The lattice parameter a and density of states near the Fermi level shown here for 13 crystals of space group R3 come from r2SCAN+rVV10 calculations run in the unnamed code. The mean atomic mass isn't a calculated result. It follows directly from the formula.

| crystal | mean atomic mass (u) | a (Å) | DOS within 0.2 eV of the Fermi level (states/eV per atom) |
|---|---|---|---|
| Al4Pt3Ir | 110.67 | 6.8799 | 0.430 |
| Hf3Te5Se | 139.16 | 6.8209 | 0.105 |
| Ti3Te5Se | 95.62 | 6.4930 | 0.420 |
| Ni3IrSi4 | 60.08 | 6.4106 | 0.240 |
| Al3Co4Si | 43.10 | 6.3994 | 0.752 |
| Co3PdSi3Ge | 55.01 | 6.3618 | 0.411 |
| Ni3RuSi4 | 48.69 | 6.3425 | 0.304 |
| Co3PtSi4 | 60.53 | 6.3353 | 0.410 |
| Co3PdSi4 | 49.44 | 6.3096 | 0.406 |
| Co3NiSi4 | 43.48 | 6.1995 | 0.374 |
| Co3Si4Ge | 45.22 | 6.0759 | 0.605 |
| ScTi2BiO6 | 44.57 | 5.4559 | 0.281 |
| ScRu2BiO6 | 55.21 | 5.4534 | 0.423 |

Sorting by mean atomic mass doesn't bring the density of states near the Fermi level into any clear order here. Although the mean atomic mass of Co3Si4Ge (45.22 u) is close to that of ScTi2BiO6 (44.57 u), the density of states near the Fermi level is quite different: 0.605 states/eV per atom for Co3Si4Ge and 0.281 states/eV per atom for ScTi2BiO6. Here the density of states near the Fermi level rises steadily as one element moves down its group: Co3NiSi4 0.374 states/eV per atom, Co3PdSi4 0.406 states/eV per atom, Co3PtSi4 0.410 states/eV per atom. The highest density of states near the Fermi level in the table belongs to Al3Co4Si, at 0.752 states/eV per atom, and the lowest density of states near the Fermi level belongs to Hf3Te5Se, at 0.105 states/eV per atom.